Here are 11 films that contain zirconium, each with its mean nearest-neighbour distance and surface energy. The numbers come from calculations with SevenNet-0, run in SevenNet 0.13.0.

```
crystal        crystal structure    film  mean nearest-neighbour distance (Å)  surface energy (J/m²)
ZrHf(11-20)              WC type   9.7 Å                               2.9506                   1.62
Zr2Fe(101)                I4/mcm   8.3 Å                               2.6107                   1.65
ZrSi(001)                   Pnma  10.6 Å                               2.5896                   2.11
ZrNiGe2(100)              Pmn2_1   5.9 Å                               2.4996                   1.17
Zr2HfCN2(110)               I4mm   9.2 Å                               2.2226                   1.22
ZrNbC2(11-20)               R-3m   8.0 Å                               2.1860                   2.87
ZrTaC2(10-10)               R-3m   4.6 Å                               2.1221                   3.50
ZrO2(001)                 P2_1/c  10.4 Å                               2.0439                   1.22
Li2ZrO3(010)                C2/c  13.6 Å                               2.0341                   2.10
ZrB2(10-11)               P6/mmm   8.6 Å                               2.0044                   2.25
ZrSiO4(110)             I4_1/amd   4.7 Å                               1.7374                   1.12
```

For this set of crystals, the surface energy does not track the mean nearest-neighbour distance.